### Films that contain oxygen: surface energy and mean nearest-neighbour distance

For 13 films that contain oxygen, surface energy and mean nearest-neighbour distance were calculated with SevenNet-l3i5+D3(BJ), using SevenNet. The results are collected below.

| crystal | crystal structure | film | surface energy (J/m²) | mean nearest-neighbour distance (Å) |
|---|---|---|---|---|
| InGaZnO4(11-20) | R3m | 8.3 Å | 1.257 | 1.960 |
| TiO2(001) | I4_1/amd | 11.9 Å | 1.334 | 1.943 |
| Cu2O(111) | Pn-3m | 9.8 Å | 1.185 | 1.835 |
| SiO2(0001) | P3_221 | 10.9 Å | 2.409 | 1.601 |
| RbAuO2(100) | Cmcm | 7.1 Å | 0.321 | 2.212 |
| LaTaSiGeO8(100) | I-4m2 | 3.5 Å | 1.023 | 1.782 |
| Sc2O3(11-20) | R3m | 10.2 Å | 1.019 | 2.008 |
| ScAlO3(11-20) | R3m | 9.6 Å | 1.661 | 1.879 |
| GaInO3(0001) | R-3 | 18.8 Å | 1.311 | 1.999 |
| Zn2CdO3(010) | Imm2 | 20.0 Å | 1.137 | 2.002 |
| ZrHfO4(100) | P2_1 | 5.0 Å | 1.741 | 2.010 |
| LaYO3(11-20) | P3m1 | 7.6 Å | 1.284 | 2.226 |
| Li2TaNbO6(11-20) | R-3 | 5.2 Å | 1.108 | 1.888 |

The mean nearest-neighbour distance ranges from 1.601 Å for SiO2(0001) to 2.226 Å for LaYO3(11-20). The table shows no clear relation between mean nearest-neighbour distance and surface energy. RbAuO2(100) and LaYO3(11-20) have nearly the same mean nearest-neighbour distance (2.212 Å and 2.226 Å) but clearly different surface energies (0.321 J/m² and 1.284 J/m²).